Computed defect formation energy and maximum shift of a host atom for point defects in crystals that contain nitrogen

The table lists the defect formation energy and maximum shift of a host atom of 16 point defects in crystals that contain nitrogen, calculated with PBE in VASP.

| crystal | crystal structure | defect | defect formation energy (eV) | max. shift of a host atom (Å) |
|---|---|---|---|---|
| Ti2NbMoN4 | P3m1 | Ti-on-Mo antisite, cell of 32 atoms | -2.58 | 0.03 |
| ScN | zinc blende | Li interstitial, cell of 33 atoms | 0.36 | 0.11 |
| Ti2CN | R-3m | C vacancy, cell of 27 atoms | 0.80 | 0.11 |
| Ga4PN3 | P3m1 | Ga-on-P antisite, cell of 32 atoms | 1.01 | 0.13 |
| TaNbCN | R3m | C vacancy, cell of 27 atoms | 1.04 | 0.06 |
| ZnGeAsN | P3m1 | As-on-Ge antisite, cell of 36 atoms | 1.29 | 0.08 |
| NbCrN | P4/nmm | Cr-on-Nb antisite, cell of 24 atoms | 1.73 | 0.06 |
| TiMoN2 | P3m1 | Mo vacancy (site 1 of 2), cell of 31 atoms | 1.92 | 0.27 |
| Hf2CN | R-3m | C vacancy, cell of 27 atoms | 2.06 | 0.09 |
| Sc3AlN4 | Pm-3m | Li interstitial, cell of 33 atoms | 2.28 | 0.77 |
| Li16Nb2N8O | R-3 | Li vacancy (next to 5 Li, 3 N and 1 O), cell of 26 atoms | 2.40 | 0.41 |
| Si4GeSnN8 | R3m | N vacancy (next to 3 Si and 1 Sn), cell of 27 atoms | 2.65 | 0.55 |
| Zr2HfN3 | P-3m1 | N interstitial, cell of 25 atoms | 2.93 | 0.32 |
| Nb2WCN2 | P3m1 | O interstitial, cell of 25 atoms | 3.75 | 0.68 |
| Al2Ga4PN5 | P3m1 | Ga vacancy (site 4 of 4), cell of 35 atoms | 5.18 | 0.57 |
| MgPbC2N4 | C2/m | Mg vacancy, cell of 31 atoms | 5.35 | 0.34 |

Where the maximum shift of a host atom is larger, the defect formation energy is usually higher too. The Li interstitial in Sc3AlN4 has a larger maximum shift of a host atom than the Mg vacancy in MgPbC2N4, 0.77 Å against 0.34 Å, but a lower defect formation energy, 2.28 eV against 5.35 eV. This runs against the trend.

The defect formation energy ranges from -2.58 eV for the Ti-on-Mo antisite in Ti2NbMoN4 to 5.35 eV for the Mg vacancy in MgPbC2N4. Splitting the table into the 3 crystals that contain titanium and the rest gives mean defect formation energies of 0.05 eV and 2.46 eV. All defects are neutral. Energies refer to exchange of atoms with the pure elements.